# A look at crystals that contain niobium through their formation energy, volume per atom and minimum direct gap

Here are 9 crystals that contain niobium, each with its formation energy, volume per atom and minimum direct gap as calculated by PBE. The calculations were run in CP2K 2026.2.

```
crystal    structure  formation energy (eV/atom)  volume per atom (Å³)  minimum direct gap (eV)
Y3NbO7          Cmcm                      -3.325                 13.38                     2.96
K2TaNbO6          Pm                      -2.625                 13.26                     2.56
K2TaNbO6       Fm-3m                      -2.618                 13.02                     1.72
K6NbVSe8          R3                      -1.094                 33.34                     1.29
Sc2TaNbO8       Immm                      -3.113                 12.07                     2.20
YNbPb2O6       Fm-3m                      -2.207                 14.98                     2.07
ScNbSn2O6     P4/mmm                      -2.126                 13.62                     1.10
LaYNb2O8          C2                      -3.136                 13.51                     3.72
TaNbS5        Pmn2_1                      -0.740                 31.56                     0.91
```

Of all the crystals in the table, K6NbVSe8 has the largest volume per atom, at 33.34 Å³, and Sc2TaNbO8 has the smallest, at 12.07 Å³. Crystals with a larger volume per atom tend to have a higher formation energy as well. One exception is LaYNb2O8. Its volume per atom of 13.51 Å³ is larger than the 13.02 Å³ of K2TaNbO6 (Fm-3m), but its formation energy, at -3.136 eV/atom, is lower than that of K2TaNbO6 (Fm-3m), at -2.618 eV/atom. The tendency does not hold for Y3NbO7 and Sc2TaNbO8 either. Here Y3NbO7 is the crystal with the larger volume per atom, 13.38 Å³ as opposed to 12.07 Å³, while its formation energy (-3.325 eV/atom) is lower than that of Sc2TaNbO8 (-3.113 eV/atom). Compare Y3NbO7 and ScNbSn2O6. Their volume per atom hardly differs, at 13.38 Å³ and 13.62 Å³, while their formation energy is clearly apart, at -3.325 eV/atom and -2.126 eV/atom.